Calculations with WC, run in FLEUR, supply the Fermi velocity and density of states near the Fermi level of the 6 crystals of two elements in the table. A prior relaxation with PBE+D3(BJ) supplies the crystal structures for these calculations. The formula alone determines the mean atomic mass, so this column is not a calculated result.

| crystal | mean atomic mass (u) | mean Fermi velocity (×10⁵ m/s) | DOS within 0.2 eV of the Fermi level (states/eV per atom) |
|---|---|---|---|
| TaS2 (R3m) | 82 | 2.8 | 0.733 |
| InSe (zinc blende) | 97 | 4.8 | 0.593 |
| TaS2 (CdI2 type) | 82 | 5.6 | 0.469 |
| TiSe2 (CdI2 type) | 69 | 4.2 | 0.321 |
| HfTe2 (CdI2 type) | 145 | 5.2 | 0.310 |
| InSb (P4/nmm) | 118 | 6.4 | 0.267 |

TaS2 (R3m) has the lowest Fermi velocity of the set and InSb the highest, with 2.8 ×10⁵ m/s and 6.4 ×10⁵ m/s. As a rule, the crystals with the higher Fermi velocity show the lower density of states near the Fermi level. Compare InSe with TiSe2: the Fermi velocity of InSe, 4.8 ×10⁵ m/s, exceeds that of TiSe2, 4.2 ×10⁵ m/s, yet the density of states near the Fermi level of InSe, 0.593 states/eV per atom, is higher than the 0.321 states/eV per atom of TiSe2.